Calculated volume per atom and density of crystals of space group Pnnm

Listed are 9 crystals of space group Pnnm and their volume per atom and density. The calculations used PBE and were carried out in VASP. No calculation lies behind the mean atomic mass. It follows directly from the formula.

<table>
<tr><th>crystal</th><th>volume per atom (Å³)</th><th>mean atomic mass (u)</th><th>density (g/cm³)</th></tr>
<tr><td>Pt2Se</td><td>17.32</td><td>156.4</td><td>14.99</td></tr>
<tr><td>RuSb2</td><td>21.77</td><td>114.9</td><td>8.76</td></tr>
<tr><td>RuAs2</td><td>17.15</td><td>83.6</td><td>8.10</td></tr>
<tr><td>CsSi2</td><td>36.15</td><td>63.0</td><td>2.90</td></tr>
<tr><td>KAs2</td><td>31.63</td><td>63.0</td><td>3.31</td></tr>
<tr><td>RuP2</td><td>14.69</td><td>54.3</td><td>6.14</td></tr>
<tr><td>PdCl4</td><td>27.54</td><td>49.6</td><td>2.99</td></tr>
<tr><td>Mg2Cl</td><td>23.73</td><td>28.0</td><td>1.96</td></tr>
<tr><td>SiN</td><td>12.72</td><td>21.0</td><td>2.75</td></tr>
</table>

There is a broad trend in the table. A higher density tends to go with a higher mean atomic mass, though not in every case. Compare RuP2 with CsSi2. With 6.14 g/cm³ against 2.90 g/cm³, RuP2 has the higher density. Its mean atomic mass, however, is lower, at 54.3 u against 63.0 u.

Although the atoms of CsSi2 are heavier than those of RuP2, CsSi2 is less dense. This is because its volume per atom, 36.15 Å³, is larger than that of RuP2, 14.69 Å³. One element is exchanged down its group, and the density goes up with each exchange: RuP2 6.14 g/cm³, RuAs2 8.10 g/cm³, RuSb2 8.76 g/cm³. The density ranges from 1.96 g/cm³ for Mg2Cl to 14.99 g/cm³ for Pt2Se.